**Volume per atom and net spin moment per atom of crystals of space group P-3m1**

Here are calculated volume per atom and net spin moment per atom for 12 crystals of space group P-3m1. The calculations were done with PBE in VASP.

```
crystal     volume per atom (Å³)  net moment per atom (μB)
Gd2O3                       14.5                     2.800
Eu2O3                       14.7                     2.400
FeCo2                       11.2                     1.932
Cr5Te8                      25.5                     1.100
CoNi2O3                      9.5                     1.096
Mn7Zn6Pt15                  15.0                     1.001
CrPtSe2                     18.4                     0.745
V2Pd2RhSn                   15.8                     0.691
La3Mn4Si6                   20.0                     0.642
K2LiFeF6                    15.0                     0.500
TiAl2PbO6                   11.6                     0.022
TaCr3FeW                    13.2                     0.000
```

Of all entries, Gd2O3 has the largest net spin moment per atom, at 2.800 μB, and TaCr3FeW has the smallest, at 0.000 μB. I looked for a link between volume per atom and net spin moment per atom here and did not find a clear one.

Calculations of this kind don't show whether all of these crystals can be made. Some of them exist only on paper.